Below are change in volume per atom and density of states near the Fermi level of 14 point defects in crystals that contain magnesium, all computed with r2SCAN in VASP.

| crystal | crystal structure | defect | change in volume (%) | DOS within 0.4 eV of the Fermi level (states/eV per atom) |
|---|---|---|---|---|
| Mg4CdTe4Se | R-3m | 25% Sb | 4.59 | 0.18 |
| Mg4CdAg5 | P4/mmm | 25% In | 2.57 | 0.25 |
| MgCuPI | Pmm2 | 12.5% Te | 2.31 | 0.42 |
| MgGa3 | P6_3/mmc | Cd-doped, cell of 24 atoms | 1.75 | 0.39 |
| MgAl2Cu | Cmcm | 12.5% Au | 1.29 | 0.25 |
| LaMg2Ni | Cmcm | 16.7% Pd | 1.14 | 0.57 |
| MgAg | CsCl type | Cd-doped, cell of 32 atoms | 0.25 | 0.26 |
| Mg16ScAl12 | I-43m | Ag-doped, cell of 29 atoms | -0.67 | 0.36 |
| MgAu | CsCl type | Cu-doped, cell of 32 atoms | -0.73 | 0.27 |
| LaMgNi4 | F-43m | Zn-doped, cell of 24 atoms | -0.81 | 0.80 |
| MgSe2 | P6_3/mmc | P-doped, cell of 24 atoms | -0.93 | 0.21 |
| CaMg3 | Fm-3m | Cd-doped, cell of 32 atoms | -0.97 | 0.46 |
| YMgTl | P-62m | 16.7% Al | -1.05 | 0.35 |
| MgSnSb2 | R3m | 25% Cu | -4.16 | 0.25 |

The largest change in volume per atom belongs to Mg4CdTe4Se with 25% Sb (4.59 %), the smallest to MgSnSb2 with 25% Cu (-4.16 %). Here density of states near the Fermi level says little about change in volume per atom.